For 10 point defects in crystals that contain tellurium I computed gap between filled and empty levels and defect formation energy at the PBEsol level in VASP 6.6.1. The table gives the values.

```
crystal,crystal structure,defect,gap between filled and empty levels (eV),defect formation energy (eV)
SbAsTe2S,–,"S-on-As antisite, sheet, cell of 35 atoms",0.000,0.951
SnPbTe2,P4/nmm,"Pb-on-Te antisite (next to 5 Pb and 1 Sn), cell of 32 atoms",0.000,1.946
Cd3TeSe2,P3m1,"Cd vacancy (site 6 of 6), cell of 35 atoms",0.000,3.093
ZnCd2Te2S,P3m1,"Cd-on-Zn antisite, cell of 24 atoms",0.217,0.119
Mg3TeC,Pm-3m,"C vacancy, cell of 34 atoms",0.000,1.428
Cd3Hg3Te3Se2S,Cm,"Te-on-Se antisite, cell of 36 atoms",0.000,0.157
ScInSb2Te6,–,"In-on-Sb antisite (site 1 of 2), sheet, cell of 20 atoms",0.240,-0.237
ZnCd3Te4,P-43m,"Cd-on-Zn antisite, cell of 32 atoms",0.760,0.019
Cd6TeSe2S3,Cm,"Te interstitial, cell of 37 atoms",0.421,1.905
Mg6Te2SeS3,Pmm2,"S-on-Te antisite (site 2 of 2), cell of 24 atoms",1.612,-1.169
```

Sorting by defect formation energy shows a tendency: the crystals with a higher defect formation energy mostly have a smaller gap between filled and empty levels. An exception is the Te interstitial in Cd6TeSe2S3: its defect formation energy (1.905 eV) is higher than that of the Te-on-Se antisite in Cd3Hg3Te3Se2S (0.157 eV), yet its gap between filled and empty levels (0.421 eV) is larger than that of the Te-on-Se antisite in Cd3Hg3Te3Se2S (0.000 eV).

Here every defect is neutral, and the energies count atoms as exchanged with the pure elements.